### Computed mean nearest-neighbour distance and transverse speed of sound of crystals that contain nickel

We calculate the mean nearest-neighbour distance and transverse speed of sound of 11 crystals that contain nickel with EAM, using LAMMPS, and collect the results below. The calculations do not produce the mean atomic mass. The formula determines it.

```
crystal           mean atomic mass (u)  mean nearest-neighbour distance (Å)  transverse speed of sound (km/s)
NiPdPt2 (Pmmm)                  138.82                                 2.63                             1.936
Fe2NiPt (Cmmm)                   91.37                                 2.55                             1.959
Al2Ni2CuAg5 (Pm)                 77.42                                 2.69                             2.066
FeNi2Pd2Pt (C2)                  96.86                                 2.61                             2.100
NiPd (Imma)                      82.56                                 2.63                             2.178
Ni3Pd (Pmmm)                     70.62                                 2.51                             2.417
Co3NiCu4 (Pm)                    61.21                                 2.50                             2.695
FeCoNi2 (Pmma)                   58.04                                 2.51                             2.724
CoNiCu (Imm2)                    60.39                                 2.51                             2.829
Ni7Cu (Fm-3m)                    59.30                                 2.50                             3.069
AlNi (R-3m)                      42.84                                 2.51                             3.238
```

Crystals with a higher transverse speed of sound mostly have a lower mean atomic mass. The trend fails for FeNi2Pd2Pt against Fe2NiPt: FeNi2Pd2Pt leads in transverse speed of sound (2.100 km/s against 1.959 km/s), but its mean atomic mass is higher (96.86 u against 91.37 u). The transverse speed of sound hardly separates NiPdPt2 (1.936 km/s) from Fe2NiPt (1.959 km/s), while the mean atomic mass does: 138.82 u against 91.37 u. The transverse speed of sound ranges from 1.936 km/s for NiPdPt2 up to 3.238 km/s for AlNi.